**Table of minimum direct gap and electron affinity for films with (11-20) faces**

The table lists 11 films with (11-20) faces together with their minimum direct gap and electron affinity, calculated with PBE in GPAW. Before these calculations, the structures were relaxed with PBEsol.

| crystal | crystal structure | film | minimum direct gap (eV) | electron affinity (eV) |
|---|---|---|---|---|
| InN(11-20) | wurtzite | 5.3 Å | 0.4 | 4.749 |
| Si3SnC4(11-20) | P3m1 | 8.0 Å | 0.5 | 4.363 |
| GaIn2N3(11-20) | P3m1 | 5.1 Å | 0.6 | 4.494 |
| InAs(11-20) | wurtzite | 12.9 Å | 0.7 | 4.199 |
| HgS(11-20) | wurtzite | 8.3 Å | 1.0 | 4.686 |
| InAlN2(11-20) | R3m | 9.9 Å | 1.1 | 4.222 |
| B2PN(11-20) | R3m | 5.8 Å | 1.2 | 3.998 |
| Cd2AsI(11-20) | R3m | 9.0 Å | 1.2 | 3.910 |
| GaBSbN(11-20) | P3m1 | 3.4 Å | 1.5 | 3.041 |
| Ga2AsP(11-20) | P3m1 | 7.8 Å | 1.8 | 3.792 |
| TiO2(11-20) | P6_222 | 6.7 Å | 2.7 | 4.157 |

The largest minimum direct gap in the table belongs to TiO2(11-20), with 2.7 eV, and the smallest to InN(11-20), with 0.4 eV. The electron affinity and the minimum direct gap tend to move in opposite directions across the table. An exception is HgS(11-20) compared with Si3SnC4(11-20). Although HgS(11-20) has the larger electron affinity, 4.686 eV against 4.363 eV, its minimum direct gap of 1.0 eV is larger than the 0.5 eV of Si3SnC4(11-20). For InAs(11-20) and TiO2(11-20), nearly equal values of electron affinity (4.199 eV, 4.157 eV) are accompanied by clearly different values of minimum direct gap (0.7 eV, 2.7 eV). Averaged over the 4 crystals that contain indium, the minimum direct gap is 0.7 eV, compared with 1.4 eV for the others.